This table holds surface energy and mean nearest-neighbour distance for 13 films with (10-10) faces that contain sulfur. The calculations used PET-OMAD-S as implemented in UPET.

```
crystal               crystal structure    film  surface energy (J/m²)  mean nearest-neighbour distance (Å)
ZnS(10-10)                       P6_3mc  10.0 Å                  0.598                                 2.25
Zn3Se2S(10-10)                   P6_3mc  10.3 Å                  0.363                                 2.34
AlInS3(10-10)                  P6_3/mmc   6.8 Å                  0.241                                 2.37
TiS(10-10)                    NiAs type   8.5 Å                  1.079                                 2.38
HgS(10-10)                       P6_3mc   7.2 Å                  0.280                                 2.39
Mg2Zn3SnSe3S3(10-10)               P31m  18.1 Å                  0.257                                 2.41
LiGaS2(10-10)                     P-3m1  15.3 Å                  0.454                                 2.45
NaS(10-10)                        P-62m  11.0 Å                  0.471                                 2.46
Cd2SeS(10-10)                    P6_3mc  11.0 Å                  0.419                                 2.50
Hf2S(10-10)                    P6_3/mmc   5.9 Å                  1.990                                 2.52
MgPb3S4(10-10)                     R-3m   5.8 Å                  0.510                                 2.59
Pb6SeS5(10-10)                    P-3m1   3.7 Å                  0.466                                 2.64
Pb2SeS(10-10)                      R-3m   4.9 Å                  0.322                                 2.78
```

The highest surface energy is found for Hf2S(10-10) (1.990 J/m²), the lowest surface energy for AlInS3(10-10) (0.241 J/m²). We see no clear link between the mean nearest-neighbour distance and the surface energy here. Compare AlInS3(10-10) and TiS(10-10). Their mean nearest-neighbour distance is almost the same, 2.37 Å and 2.38 Å, but the surface energy differs: 0.241 J/m² against 1.079 J/m².